For 9 crystals that contain oxygen, the Debye temperature and longitudinal speed of sound given here were calculated with PBE+D3, using CP2K 2026.2. The mean atomic mass follows from the formula, so it is not a calculated result.

\begin{tabular}{lrrrr}
\hline
crystal & structure & elastic Debye temperature (K) & longitudinal speed of sound (km/s) & mean atomic mass (u) \\
\hline
Mg3CdO4 & Pm-3m & 633.77 & 7.29 & 31.2 \\
TeSO6 & R-3 & 718.74 & 7.24 & 32.0 \\
MgCdO2 & P4/mmm & 491.10 & 6.17 & 42.2 \\
ZnO & wurtzite & 380.26 & 5.71 & 40.7 \\
ZnO & P4\_2/mnm & 334.96 & 5.50 & 40.7 \\
MgCd3O4 & Pm-3m & 397.96 & 5.39 & 53.2 \\
CdO & rock salt & 331.88 & 4.83 & 64.2 \\
Ba2O3 & I4\_1md & 261.97 & 4.06 & 64.5 \\
LuBiO3 & P3m1 & 222.69 & 4.05 & 86.4 \\
\hline
\end{tabular}

The Debye temperature ranges from 222.69 K for LuBiO3 to 718.74 K for TeSO6. The longitudinal speed of sound and the Debye temperature tend to rise together: a higher longitudinal speed of sound usually comes with a higher Debye temperature. For Mg3CdO4 (longitudinal speed of sound 7.29 km/s, Debye temperature 633.77 K) and TeSO6 (longitudinal speed of sound 7.24 km/s, Debye temperature 718.74 K), the tendency fails: the higher longitudinal speed of sound belongs to Mg3CdO4, yet its Debye temperature is lower.